### Computed volume per atom and minimum direct gap across crystals that contain oxygen

This table gives the volume per atom and minimum direct gap of 8 crystals that contain oxygen as calculated with PW91 in SIESTA. Unlike the other columns, the mean atomic mass needs no calculation. It is fixed by the chemical formula.

```
crystal,structure,volume per atom (Å³),mean atomic mass (u),minimum direct gap (eV)
AlGaO3,R3c,9.427,28.94,3.6
VAlO4,Cmmm,9.557,23.65,0.2
ZrTiO4,I4_1/a,10.985,33.85,3.2
SnSiO4,I4_1/amd,11.210,35.13,1.5
ZrTi3O8,Cm,12.428,30.23,2.6
NaNbO3,R3m,12.732,32.78,3.2
YVO4,I4_1/amd,13.594,33.97,2.9
YAsO4,I4_1/amd,13.620,37.97,3.3
```

No crystal here exceeds AlGaO3 in minimum direct gap, which reaches 3.6 eV, and none falls below VAlO4, which comes to 0.2 eV. Between the mean atomic mass and the minimum direct gap, no consistent trend can be seen here.

PW91 usually gives volumes slightly larger than measured, and so densities slightly too low.